A table of lattice parameter c and formation energy for crystals of space group P6/mmm

For this part of the report we calculated the lattice parameter c and formation energy of 10 crystals of space group P6/mmm using LDA in the unnamed plane-wave code, and the results are collected in the table.

| crystal | c (Å) | formation energy (eV/atom) |
|---|---|---|
| CeZn2 | 3.080 | -0.23 |
| CaZn2 | 3.630 | -0.28 |
| CuC6 | 3.644 | 0.44 |
| LaZn2 | 3.482 | -0.32 |
| NiC6 | 3.476 | 0.33 |
| PdC6 | 4.024 | 0.35 |
| ThCu2 | 3.395 | -0.17 |
| ThNi2 | 3.674 | -0.41 |
| ThCd2 | 3.322 | -0.22 |
| ThAu2 | 3.348 | -0.75 |

CuC6 comes out with the highest formation energy in the table, 0.44 eV/atom, while ThAu2 has the lowest, -0.75 eV/atom. In this table we could not see any clear relation between the formation energy and the lattice parameter c. We split the table into the 3 crystals that contain carbon and the others. The mean formation energy is 0.37 eV/atom for the first group and -0.34 eV/atom for the second.